### Maximum shift of a host atom and defect formation energy for point defects in crystals that contain sulfur

The calculations covered 16 point defects in crystals that contain sulfur. They were done in VASP 6.6.1 with rev-vdW-DF2. The table records the maximum shift of a host atom and defect formation energy for each.

\begin{tabular}{lrrrr}
\hline
crystal & crystal structure & defect & max. shift of a host atom (Å) & defect formation energy (eV) \\
\hline
HfWTe2S2 & P-6m2 & Hf vacancy, cell of 23 atoms & 0.567 & 5.965 \\
PtSn2Se2S4 & P-3m1 & Pt-on-Sn antisite, cell of 36 atoms & 0.174 & -0.290 \\
Bi3Sb3Se4S2 & P3m1 & Sb vacancy (site 3 of 3), cell of 35 atoms & 0.379 & 1.065 \\
W2Se3S & P-3m1 & W vacancy (next to 6 Se), cell of 35 atoms & 0.047 & 4.783 \\
TiSnSeS3 & P3m1 & S vacancy (site 2 of 6), cell of 35 atoms & 0.721 & 1.526 \\
PtSnS4 & P3m1 & S-on-Pt antisite, cell of 24 atoms & 0.111 & 2.359 \\
PdPtSe2S2 & P-1 & Se-on-S antisite (next to 2 Pd and 1 S), cell of 24 atoms & 0.091 & 0.233 \\
Mo2TeS3 & P3m1 & Mo-on-S antisite (site 1 of 6), cell of 36 atoms & 0.105 & 5.367 \\
Mo4Te7S & P3m1 & Cu interstitial, cell of 37 atoms & 0.371 & 0.756 \\
TaMoSeS3 & P3m1 & Mo-on-Ta antisite, cell of 24 atoms & 0.030 & 0.479 \\
NbW3SeS7 & P3m1 & S-on-W antisite (site 3 of 3), cell of 36 atoms & 0.120 & 5.274 \\
Ga3InS4 & P3m1 & S vacancy (site 4 of 4), cell of 31 atoms & 0.139 & 3.098 \\
MoTeS & P-3m1 & S vacancy, +3\% biaxial strain in the (0001) plane, cell of 23 atoms & 0.122 & 3.579 \\
TaWTeS3 & P3m1 & W vacancy, cell of 23 atoms & 0.284 & 3.074 \\
NbWSeS3 & P3m1 & Nb vacancy, cell of 23 atoms & 0.068 & 5.648 \\
SnS2 & CdI2 type & Sn vacancy, cell of 26 atoms & 0.069 & 5.852 \\
\hline
\end{tabular}

The maximum shift of a host atom was largest for the S vacancy in TiSnSeS3 (0.721 Å) and smallest for the Mo-on-Ta antisite in TaMoSeS3 (0.030 Å). We looked for a link between defect formation energy and maximum shift of a host atom. The table showed none that was clear. The defect formation energy was almost equal for the Hf vacancy in HfWTe2S2 (5.965 eV) and the Sn vacancy in SnS2 (5.852 eV). The maximum shift of a host atom was not: 0.567 Å and 0.069 Å. All defects were neutral. Atoms were exchanged with the pure elements to get the energies.